Calculated transverse speed of sound, longitudinal speed of sound, elastic constant C12 and maximum zone-centre phonon frequency without LO shift of crystals that contain tin

Below are transverse speed of sound, longitudinal speed of sound, elastic constant C12 and maximum zone-centre phonon frequency without LO shift for 15 crystals that contain tin. These are calculated values, obtained with PBEsol in VASP 6.6.1.

| crystal | structure | transverse speed of sound (km/s) | longitudinal speed of sound (km/s) | C12 (GPa) | max. phonon at Γ, no LO shift (cm⁻¹) |
|---|---|---|---|---|---|
| Hg2GeSnAs4 | I-4 | 1.9 | 3.7 | 47 | 246.19 |
| Ge2Sn | I4_1/amd | 2.5 | 4.3 | 25 | 241.87 |
| Sc2SnPbO6 | R3 | 3.0 | 5.9 | 129 | 654.18 |
| InCu2Sn | P-6m2 | 2.0 | 4.0 | 87 | 226.96 |
| BaCaSn2O6 | Fm-3m | 3.8 | 6.7 | 84 | 789.30 |
| Sn4PbS5 | I4/mmm | 2.3 | 4.2 | 65 | 218.96 |
| BeAg2SnS4 | I-42m | 2.2 | 4.6 | 61 | 555.92 |
| SnC | P6_3mc | 3.6 | 6.1 | 86 | 646.23 |
| CsSn2AsBr2 | P-6m2 | 1.6 | 3.0 | 23 | 157.67 |
| YPdSn | half-Heusler | 2.0 | 4.2 | 65 | 169.05 |
| Si11Sn | P3m1 | 4.2 | 7.4 | 62 | 489.59 |
| Cd2SiSnP4 | I-4 | 2.8 | 5.1 | 56 | 453.24 |
| SnPb2Se3 | I4/mmm | 2.0 | 3.5 | 58 | 125.59 |
| SnSO | P2_13 | 1.8 | 4.8 | 95 | 517.43 |
| CdSnPbSe3 | P3m1 | 1.8 | 3.6 | 43 | 157.14 |

The transverse speed of sound and the longitudinal speed of sound tend to increase together in this table. InCu2Sn and SnSO go against this tendency. InCu2Sn has the higher transverse speed of sound of the two (2.0 km/s against 1.8 km/s). Yet its longitudinal speed of sound is lower: 4.0 km/s against 4.8 km/s. The same happens for SnPb2Se3 and Hg2GeSnAs4. Of the two, SnPb2Se3 has the higher transverse speed of sound (2.0 km/s vs. 1.9 km/s). Its longitudinal speed of sound is still lower (3.5 km/s vs. 3.7 km/s). Si11Sn and CsSn2AsBr2 mark the two ends of the transverse speed of sound range. The value is 4.2 km/s for Si11Sn and 1.6 km/s for CsSn2AsBr2.